## A table of calculated distance to the site's neighbours and maximum gap near the Fermi level for point defects in crystals that contain antimony

Using VASP 6.6.1 and r2SCAN+D3(BJ), we determined the distance to the site's neighbours and maximum gap near the Fermi level of 12 point defects in crystals that contain antimony. The table summarizes these results.

```
crystal	crystal structure	defect	mean distance to neighbours (Å)	max. gap near the Fermi level (eV)
B3SbAs2	P3m1	Te-doped, cell of 24 atoms	2.26	0.831
Ga5SbAs4	R3m	Zn-doped, cell of 30 atoms	2.44	0.320
InSbSe3	–	16.7% P, sheet	2.62	0.805
Sb2Se3	Pnma	4.17% As	2.70	0.882
Sb4Se3S3	P2_1/m	6.25% Cd	2.84	1.155
SbI3	R-3	Zn-doped, cell of 32 atoms	2.86	2.285
Sb6Te8Se	Cm	4.17% As	2.96	0.323
Sb2TeSe2	R3m	25% Bi	2.99	0.281
BiSbSe3	Pnma	25% Sn	3.03	0.677
BiSbTe2Se	Cm	Cd-doped, cell of 30 atoms	3.04	0.715
BiSb3Te5Se	R3m	Cd-doped, cell of 30 atoms	3.05	0.432
Na3Sb	P6_3/mmc	Pb-doped, cell of 24 atoms	3.35	0.963
```

The largest distance to the site's neighbours in the table was found for Pb-doped Na3Sb, at 3.35 Å, and the smallest for Te-doped B3SbAs2, at 2.26 Å. The distance to the site's neighbours and the maximum gap near the Fermi level did not follow each other in any evident way.